On the density and elastic constant C13 of crystals of space group P4/nmm that contain arsenic

Calculations with PBEsol in VASP provide the density and elastic constant C13 of 9 crystals of space group P4/nmm that contain arsenic, which are set out in the table below.

```
crystal	density (g/cm³)	C13 (GPa)
BaZnAsF	5.953	38.9
MoSiAs	7.290	120.8
LiBeAs	3.550	21.9
SrPdPtAs2	9.161	95.1
NbAsO5	4.527	62.2
NbSiAs	6.842	86.1
NaTiAs	3.914	35.2
KCdAs	4.656	16.3
NaMgAs	2.978	20.1
```

As a rough tendency, rather than a strict rule, the elastic constant C13 is higher for those crystals whose density is higher. KCdAs runs against this tendency: its density of 4.656 g/cm³ is higher than that of LiBeAs (3.550 g/cm³), yet its elastic constant C13, 16.3 GPa, is lower than the 21.9 GPa found for LiBeAs. Of all the crystals listed, SrPdPtAs2 shows the highest density (9.161 g/cm³), while the lowest density belongs to NaMgAs (2.978 g/cm³).